In this section we look at 6 crystals of space group P3m1 that contain tellurium, whose lattice parameter a and band gap were calculated with optPBE-vdW in VASP and are given in the table below.

```
crystal      a (Å)  band gap (eV)
ZnCdTe2     4.5241            0.5
MgZnTe2     4.4853            1.2
ScGe2BiTe5  4.2972            0.7
ScGe2SbTe5  4.2711            0.5
ScInGe2Te5  4.2685            0.0
ZnBeTe2     4.1910            1.7
```

The lattice parameter a is largest for ZnCdTe2, where it reaches 4.5241 Å, and smallest for ZnBeTe2, where it comes to 4.1910 Å. In this table, the lattice parameter a and the band gap show no clear relation to each other.